Calculated values (r2SCAN, the unnamed code) of the elastic constant C11 and minimum optical phonon frequency for 19 crystals of space group P-6m2 follow.

```json
[
  {"crystal": "ZrNb2MoN4", "C11 (GPa)": 563.69, "min. optical phonon at Γ (cm⁻¹)": 105},
  {"crystal": "La3ScGe3", "C11 (GPa)": 104.13, "min. optical phonon at Γ (cm⁻¹)": 69},
  {"crystal": "Nb2VCN2", "C11 (GPa)": 551.10, "min. optical phonon at Γ (cm⁻¹)": 159},
  {"crystal": "Ta2MoN3", "C11 (GPa)": 637.82, "min. optical phonon at Γ (cm⁻¹)": 120},
  {"crystal": "Nb3MoN4", "C11 (GPa)": 618.35, "min. optical phonon at Γ (cm⁻¹)": 121},
  {"crystal": "Ni2SeS", "C11 (GPa)": 172.92, "min. optical phonon at Γ (cm⁻¹)": 97},
  {"crystal": "Al3Cd", "C11 (GPa)": 113.89, "min. optical phonon at Γ (cm⁻¹)": 60},
  {"crystal": "ZrHfN2", "C11 (GPa)": 522.91, "min. optical phonon at Γ (cm⁻¹)": 151},
  {"crystal": "YAlN2", "C11 (GPa)": 200.67, "min. optical phonon at Γ (cm⁻¹)": -370},
  {"crystal": "Ta4NbP5", "C11 (GPa)": 297.61, "min. optical phonon at Γ (cm⁻¹)": 83},
  {"crystal": "Mo2BAs", "C11 (GPa)": 338.84, "min. optical phonon at Γ (cm⁻¹)": 201},
  {"crystal": "TiCo6Mo", "C11 (GPa)": 459.62, "min. optical phonon at Γ (cm⁻¹)": 147},
  {"crystal": "TiTaCo6", "C11 (GPa)": 425.39, "min. optical phonon at Γ (cm⁻¹)": 126},
  {"crystal": "HfNbC2", "C11 (GPa)": 440.55, "min. optical phonon at Γ (cm⁻¹)": 92},
  {"crystal": "WN2", "C11 (GPa)": 619.64, "min. optical phonon at Γ (cm⁻¹)": 565},
  {"crystal": "RbSr2AsBr2", "C11 (GPa)": 45.36, "min. optical phonon at Γ (cm⁻¹)": 40},
  {"crystal": "TiNbAlC", "C11 (GPa)": 336.17, "min. optical phonon at Γ (cm⁻¹)": 91},
  {"crystal": "NiRu3", "C11 (GPa)": 533.24, "min. optical phonon at Γ (cm⁻¹)": 129},
  {"crystal": "ScGaIn2O6", "C11 (GPa)": 280.34, "min. optical phonon at Γ (cm⁻¹)": 80}
]
```

The tendency is clear but not strict: a higher elastic constant C11 usually means a higher minimum optical phonon frequency. ZrNb2MoN4 goes against this: its elastic constant C11 is higher than that of Mo2BAs (563.69 GPa against 338.84 GPa), yet its minimum optical phonon frequency is lower (105 cm⁻¹ against 201 cm⁻¹). Ta2MoN3 has a higher elastic constant C11 than ZrHfN2 (637.82 GPa against 522.91 GPa), yet a lower minimum optical phonon frequency (120 cm⁻¹ against 151 cm⁻¹). This pair is a further exception. Nb3MoN4 and WN2 have nearly the same elastic constant C11 (618.35 GPa and 619.64 GPa) but clearly different minimum optical phonon frequency (121 cm⁻¹ and 565 cm⁻¹). A negative value in the phonon column marks an imaginary frequency. The structure in this form is therefore not stable.